Using VASP, the formation energy, density and volume per atom were calculated at the AM05 level for 9 crystals that contain nickel, and the values are summarised in the following table. Unlike the other columns, the mean atomic mass is obtained from the formula rather than from the calculations.

```
crystal,structure,formation energy (eV/atom),density (g/cm³),mean atomic mass (u),volume per atom (Å³)
Ni2Pt4Si3,Amm2,-0.7095,13.844,109.1,13.088
TaAlNiRu,P4mm,-0.4434,11.125,91.9,13.720
Mn2Ni5Pt,P4/mmm,-0.1310,10.884,74.8,11.412
FeCo3Ni3Pd,P4mm,0.0169,9.696,64.4,11.028
Ni3Cu,Pmmm,0.0287,9.423,59.9,10.557
TaAl2CoNi2,Amm2,-0.4378,9.098,68.5,12.510
AlNiRuMo,P4mm,-0.2998,9.020,70.7,13.010
Fe3Co2Ni,P4/mmm,0.0224,8.709,57.3,10.934
V12FeCoNi2,Fm-3,-0.1924,7.201,52.7,12.156
```

The highest formation energy in the table is that of Ni3Cu (0.0287 eV/atom), and the lowest is that of Ni2Pt4Si3 (-0.7095 eV/atom). The volume per atom broadly decreases as the formation energy increases across the table. This tendency is not without exceptions. TaAlNiRu has a higher formation energy than Ni2Pt4Si3 (-0.4434 eV/atom against -0.7095 eV/atom), yet its volume per atom is larger (13.720 Å³ against 13.088 Å³).